## Electron affinity, ionisation energy and minimum direct gap for a set of films with (11-20) faces that contain oxygen

The table below lists the electron affinity, ionisation energy and minimum direct gap of 10 films with (11-20) faces that contain oxygen, as calculated with PBE in GPAW. The crystal structures had been relaxed with PBEsol before these calculations were performed.

```
crystal              crystal structure                    film  electron affinity (eV)  ionisation energy (eV)  minimum direct gap (eV)
Zn5Cd3Hg2O10(11-20)                  –  8 Å, Hg at the surface                     5.0                   6.046                     1.10
Mg2Zn5Cd3O10(11-20)                  –  8 Å, Mg at the surface                     4.4                   5.587                     1.19
CaSb2O6(11-20)                   P-31m                   5.3 Å                     5.3                   7.151                     1.82
MgZnO2(11-20)                      R3m                   9.7 Å                     3.6                   5.510                     2.02
MgSnO3(11-20)                      R-3                   5.3 Å                     4.9                   6.899                     2.07
LiAlO2(11-20)                     R-3m                   4.2 Å                     2.7                   5.200                     2.52
Li2TaNbO6(11-20)                   R-3                  10.3 Å                     3.8                   6.980                     3.17
Al3GaO6(11-20)                     R-3                   9.7 Å                     4.2                   7.377                     3.18
LiTaO3(11-20)                      R3c                   5.1 Å                     2.4                   6.302                     3.91
BeO(11-20)                    wurtzite                  10.8 Å                     0.3                   7.113                     6.81
```

Of all entries, the electron affinity is largest for CaSb2O6(11-20) and smallest for BeO(11-20), the values being 5.3 eV and 0.3 eV respectively. Taken as a whole, the data suggest that a larger minimum direct gap is usually accompanied by a smaller electron affinity. An exception is Al3GaO6(11-20) compared with MgZnO2(11-20): its minimum direct gap is larger, 3.18 eV against 2.02 eV, yet its electron affinity, 4.2 eV, is larger than the 3.6 eV of MgZnO2(11-20).